### Band gaps of crystals with the zinc-blende structure

The numbers below are calculated, not measured. They give band gaps for 13 crystals with the zinc-blende structure, from PBE+D3(BJ) runs in Quantum ESPRESSO 7.5. All crystal structures come from an earlier relaxation with PBE. The mean atomic mass is not a result of the runs. It comes from the formula.

| crystal | band gap (eV) | mean atomic mass (u) |
|---|---|---|
| GePb | 0.000 | 139.9 |
| CdTe | 0.579 | 120.0 |
| InSb | 0.000 | 118.3 |
| AgI | 1.340 | 117.4 |
| GaSb | 0.000 | 95.7 |
| InAs | 0.000 | 94.9 |
| AgBr | 1.124 | 93.9 |
| AgCl | 1.289 | 71.7 |
| CdO | 0.000 | 64.2 |
| ZnS | 2.007 | 48.7 |
| GaN | 1.563 | 41.9 |
| AlP | 1.625 | 29.0 |
| AlN | 3.311 | 20.5 |

The band gap shows no steady trend in the series AgCl 1.289 eV, AgBr 1.124 eV, AgI 1.340 eV, where only one element changes down a group. Mean atomic mass and band gap tend to go opposite ways. Where the mean atomic mass is higher, the band gap is usually smaller. Compare AgI with CdO. AgI has a higher mean atomic mass (117.4 u against 64.2 u). Its band gap, though, is larger: 1.340 eV against 0.000 eV. Another case is CdTe against GaSb. With 120.0 u against 95.7 u, CdTe has the higher mean atomic mass. Even so, its band gap is larger: 0.579 eV for CdTe and 0.000 eV for GaSb. InSb and AgI are close in mean atomic mass (118.3 u, 117.4 u) but not in band gap (0.000 eV, 1.340 eV).